UPET 0.3.1 was used with PET-OMat-S to calculate elastic constant C12, shear modulus and elastic constant C44. The calculations cover 10 crystals that contain sodium. The table below gives the results.

| crystal | C12 (GPa) | shear modulus (GPa) | C44 (GPa) |
|---|---|---|---|
| NaAgCl2 (R-3m) | 26.75 | 8.47 | 7.28 |
| Na6SeS2 (I4/mmm) | 14.43 | 14.57 | 14.05 |
| NaYNi4Si2 (P-6m2) | 67.18 | 35.01 | 17.51 |
| NaNbO3 (R-3) | 87.90 | 36.62 | 24.79 |
| NaTiNCl (R3m) | 52.21 | 37.63 | 25.01 |
| NaLi2As (Heusler) | 20.78 | 24.05 | 28.19 |
| NaLi2P (Heusler) | 24.40 | 26.56 | 29.59 |
| NaLi2LaSb2 (P-3m1) | 16.63 | 29.65 | 31.73 |
| NaNbO2 (P6_3/mmc) | 77.38 | 88.92 | 44.74 |
| NaLiZr4O8 (F-43m) | 82.75 | 38.02 | 50.28 |

Of all crystals in the table, NaNbO3 has the highest elastic constant C12, with 87.90 GPa. Na6SeS2 has the lowest, with 14.43 GPa. As a rule, the elastic constant C12 is higher in crystals whose shear modulus is higher.

Compare NaLi2LaSb2 with NaAgCl2. The shear modulus is 29.65 GPa for NaLi2LaSb2 and 8.47 GPa for NaAgCl2, so it is higher for NaLi2LaSb2. The elastic constant C12 is 16.63 GPa for NaLi2LaSb2 and 26.75 GPa for NaAgCl2, which is lower for NaLi2LaSb2. The mean elastic constant C12 is 82.68 GPa for the 3 crystals that contain oxygen and 31.77 GPa for all others. Compare NaTiNCl with NaLiZr4O8. Their shear modulus values, 37.63 GPa and 38.02 GPa, are nearly the same. Their elastic constant C12 values, 52.21 GPa and 82.75 GPa, are clearly different.